Listed here are 7 crystals of three elements with their net spin moments per atom, as calculated with r2SCAN in VASP. The structures used here had been relaxed beforehand with PBE, not with the method of the calculations themselves. The mean atomic mass in the table is not a result of the calculations. It follows directly from the formula.

| crystal | structure | mean atomic mass (u) | net moment per atom (μB) |
|---|---|---|---|
| NiCO3 | R-3c | 23.74 | 0.40 |
| CdNiO2 | Fd-3m | 50.78 | 0.50 |
| NdSiGe | Imma | 81.65 | 1.15 |
| Co3Pt3Mo2 | P-4m2 | 119.24 | 0.71 |
| Co2SiGe | Pmn2_1 | 54.65 | 0.26 |
| MnMoN | P2/c | 54.97 | 0.89 |
| Ba3Cr2O8 | R-3m | 49.54 | 0.15 |

No crystal here exceeds the net spin moment per atom of NdSiGe, which is 1.15 μB, and none falls below that of Ba3Cr2O8, which is 0.15 μB. A larger net spin moment per atom mostly goes with a higher mean atomic mass in this table. The tendency does not hold for NiCO3 and Co2SiGe: with 0.40 μB the net spin moment per atom of NiCO3 is larger than the 0.26 μB of Co2SiGe, while the mean atomic mass of NiCO3, 23.74 u, is lower than that of Co2SiGe, 54.65 u. A mean net spin moment per atom of 0.35 μB for the 3 crystals that contain oxygen stands against a mean of 0.75 μB for all others.